The table lists net spin moment per atom and surface energy for 17 films with (10-10) faces. All values were calculated with PBE in VASP.

\begin{tabular}{lrrrr}
\hline
crystal & crystal structure & film & net moment per atom (μB) & surface energy (J/m²) \\
\hline
RbMnBr3(10-10) & P6\_3/mmc & 6.6 Å & 1.000 & 0.069 \\
CrGeTe2(10-10) & P-3m1 & 10.8 Å & 1.000 & 0.253 \\
MnNiTe2(10-10) & P-3m1 & 7.0 Å & 0.869 & 0.348 \\
MnTe(10-10) & NiAs type & 7.3 Å & 2.048 & 0.390 \\
FeTe(10-10) & NiAs type & 10.7 Å & 1.023 & 0.576 \\
TiCrS2(10-10) & P-3m1 & 8.8 Å & 0.930 & 0.638 \\
NbMnAs2(10-10) & P-3m1 & 6.2 Å & 0.891 & 0.995 \\
CoPd(10-10) & R-3m & 6.2 Å & 1.122 & 1.607 \\
NiCu3Pt2(10-10) & P-3m1 & 7.0 Å & 0.067 & 1.708 \\
Co2Pd(10-10) & P6\_3/mmc & 14.5 Å & 1.380 & 1.851 \\
CoPt(10-10) & R-3m & 6.2 Å & 1.155 & 1.876 \\
CoRh(10-10) & NiAs type & 6.9 Å & 1.272 & 1.927 \\
Fe2Ni(10-10) & P-3m1 & 7.0 Å & 1.942 & 2.029 \\
FeNi(10-10) & R-3m & 3.6 Å & 1.819 & 2.210 \\
Hf2CrN3(10-10) & P-3m1 & 5.5 Å & 0.147 & 2.299 \\
Ti2CrN3(10-10) & P-3m1 & 5.2 Å & 0.134 & 2.375 \\
TaCo2(10-10) & P6\_3/mmc & 8.3 Å & 0.158 & 2.754 \\
\hline
\end{tabular}

No crystal here exceeds MnTe(10-10) in net spin moment per atom, at 2.048 μB. None falls below NiCu3Pt2(10-10), at 0.067 μB. Knowing the surface energy of a crystal here says little about its net spin moment per atom. The 3 crystals that contain iron have a mean net spin moment per atom of 1.595 μB. The others average 0.870 μB.